For 6 single layers we calculated the effective hole mass, band gap and mean nearest-neighbour distance with PBE+D3(BJ), using the unnamed plane-wave code, and the results are collected in the table below.

```json
[
  {"crystal": "SiS2", "hole mass (mₑ)": 1.44, "band gap (eV)": 3.27, "mean nearest-neighbour distance (Å)": 2.140},
  {"crystal": "NbReMoS6", "hole mass (mₑ)": 2.88, "band gap (eV)": 1.25, "mean nearest-neighbour distance (Å)": 2.402},
  {"crystal": "W2SeS3", "hole mass (mₑ)": 0.44, "band gap (eV)": 1.82, "mean nearest-neighbour distance (Å)": 2.429},
  {"crystal": "MoSe2", "hole mass (mₑ)": 0.66, "band gap (eV)": 1.56, "mean nearest-neighbour distance (Å)": 2.529},
  {"crystal": "Zr2HfSe6", "hole mass (mₑ)": 0.17, "band gap (eV)": 0.41, "mean nearest-neighbour distance (Å)": 2.678},
  {"crystal": "InBi2SbTe4S2", "hole mass (mₑ)": 0.72, "band gap (eV)": 0.80, "mean nearest-neighbour distance (Å)": 2.874}
]
```

There is a general tendency for the band gap to be smaller where the mean nearest-neighbour distance is larger. W2SeS3 and NbReMoS6 go against this tendency: with a mean nearest-neighbour distance of 2.429 Å, W2SeS3 exceeds NbReMoS6 (2.402 Å) in this respect, yet its band gap, 1.82 eV, is larger than that of NbReMoS6, 1.25 eV. The band gap is largest for SiS2 (3.27 eV) and smallest for Zr2HfSe6 (0.41 eV).